# Calculated mean nearest-neighbour distance and surface energy of films that contain silicon

Below are the mean nearest-neighbour distance and surface energy of 7 films that contain silicon, all calculated in UPET 0.3.1 at the PET-OMAD-S level.

| crystal | crystal structure | film | mean nearest-neighbour distance (Å) | surface energy (J/m²) |
|---|---|---|---|---|
| PdSi(001) | Pmmn | 20.0 Å | 2.44 | 1.2 |
| PtSi(100) | Pnma | 16.8 Å | 2.40 | 1.6 |
| TiPtSi2(100) | Pmn2_1 | 5.4 Å | 2.44 | 1.7 |
| Hf2Si(101) | I4/mcm | 10.0 Å | 2.69 | 2.2 |
| HfNi2Si2(100) | I4/mmm | 3.7 Å | 2.32 | 2.2 |
| Ti2SiC(100) | Imm2 | 5.9 Å | 2.06 | 2.3 |
| SiC4(10-11) | R-3m | 9.5 Å | 1.58 | 2.4 |

- Crystals with a higher surface energy mostly have a smaller mean nearest-neighbour distance.
- Compare Hf2Si(101) and PtSi(100): the surface energy is 2.2 J/m² against 1.6 J/m², so higher for Hf2Si(101), but the mean nearest-neighbour distance of Hf2Si(101), 2.69 Å, is larger than the 2.40 Å of PtSi(100).
- Of all entries, Hf2Si(101) has the largest mean nearest-neighbour distance, at 2.69 Å, while SiC4(10-11) has the smallest, at 1.58 Å.